Each of the 10 point defects in crystals that contain calcium in this table has its outward shift of the neighbours, maximum shift of a host atom and density of states near the Fermi level given, calculated with r2SCAN in the unnamed code.

```
crystal	crystal structure	defect	mean outward shift of neighbours (Å)	max. shift of a host atom (Å)	DOS within 0.4 eV of the Fermi level (states/eV per atom)
CaMn2Si4O12	C2	O vacancy (site 3 of 6), cell of 37 atoms	-0.078	0.125	0.047
Ca3Cu2Cl2O4	I4/mmm	O vacancy, cell of 43 atoms	-0.093	0.152	0.123
SrCaCu2P2	P-3m1	Ca vacancy, cell of 23 atoms	-0.027	0.089	0.208
CaMgHf2P4	P4/mmm	Ca-on-Hf antisite, cell of 64 atoms	0.141	0.212	0.252
CaCuO2	P4/mmm	Ca vacancy, cell of 31 atoms	0.133	0.142	0.257
CaNi3O4	Pm-3n	Ca vacancy, cell of 31 atoms	0.015	0.065	0.272
Ca2Al3As3	P4mm	Ca vacancy (next to 8 Al and 4 As), cell of 31 atoms	-0.183	0.350	0.289
CaTl	CsCl type	Tl vacancy, cell of 31 atoms	-0.037	0.037	0.484
CaMg2	P6_3/mmc	Mg-on-Ca antisite, cell of 36 atoms	-0.034	0.077	0.588
CaRh2	cubic Laves	Rh-on-Ca antisite, cell of 24 atoms	-0.107	0.124	0.974
```

No clear link between the outward shift of the neighbours and the density of states near the Fermi level shows up in these rows. The outward shift of the neighbours ranges from -0.183 Å for the Ca vacancy in Ca2Al3As3 up to 0.141 Å for the Ca-on-Hf antisite in CaMgHf2P4.